Table of mean nearest-neighbour distance and density of states near the Fermi level for sheets that contain tellurium

In this exercise we work with 7 sheets that contain tellurium, whose mean nearest-neighbour distance and density of states near the Fermi level were computed at the LDA level in CP2K.

```
crystal             form  mean nearest-neighbour distance (Å)  DOS within 0.2 eV of the Fermi level (states/eV per atom)
MoTe2           2 layers                                2.707                                                       0.25
ZrTiTe2N    single layer                                2.457                                                       0.38
In2TeSeS    single layer                                2.686                                                       0.24
CrTe2           2 layers                                2.650                                                       0.61
ZrTeSe          2 layers                                2.723                                                       0.24
ZnSiGe2Te2      2 layers                                2.461                                                       0.27
ZnSiTe3     single layer                                2.684                                                       0.36
```

Mean nearest-neighbour distance and density of states near the Fermi level tend to move in opposite directions here, a larger mean nearest-neighbour distance mostly coming with a lower density of states near the Fermi level. Compare MoTe2 with In2TeSeS. With 2.707 Å against 2.686 Å, MoTe2 has the larger mean nearest-neighbour distance, and still its density of states near the Fermi level is higher: 0.25 states/eV per atom against 0.24 states/eV per atom.